## Density of states near the Fermi level and substitution energy across point defects in crystals that contain antimony

This table gives density of states near the Fermi level and substitution energy for 13 point defects in crystals that contain antimony. Calculations done in the unnamed code at the HSE06 level.

```
crystal    crystal structure                      defect  DOS within 0.4 eV of the Fermi level (states/eV per atom)  substitution energy (eV)
ZrHfSbAs              P6_3mc  Ta-doped, cell of 32 atoms                                                      0.231                     2.077
ScPd6Sb               P4/mmm  As-doped, cell of 32 atoms                                                      0.310                     1.119
Ti2CuSb3               P-4m2  Ge-doped, cell of 24 atoms                                                      0.455                     0.623
Ti2SbP              P6_3/mmc  Ge-doped, cell of 32 atoms                                                      0.363                     0.533
BaZnPdSb2             P4/nmm   P-doped, cell of 30 atoms                                                      0.228                     0.502
InSb                    Cmcm  Ti-doped, cell of 24 atoms                                                      0.329                     0.407
MnRu2Sb              Heusler  Co-doped, cell of 32 atoms                                                      0.367                     0.391
CuSn2Sb3                  Cc  Pb-doped, cell of 36 atoms                                                      0.067                     0.352
Sb                      R-3m  Al-doped, cell of 32 atoms                                                      0.160                     0.229
AuSnSb                 P2_13   S-doped, cell of 24 atoms                                                      0.307                    -0.001
BaZnSnSb2             Cmc2_1  Se-doped, cell of 30 atoms                                                      0.140                    -0.555
In7Sb2As5               C2/m   S-doped, cell of 28 atoms                                                      0.374                    -1.532
Cu3SbS4                I-42m  Ti-doped, cell of 32 atoms                                                      0.336                    -2.846
```

Substitution energy shows no clear dependence on density of states near the Fermi level in these rows. For density of states near the Fermi level, Ge-doped Ti2CuSb3 is at the top with 0.455 states/eV per atom and Pb-doped CuSn2Sb3 at the bottom with 0.067 states/eV per atom.

Only neutral defects are considered. Atoms are exchanged with the pure elements.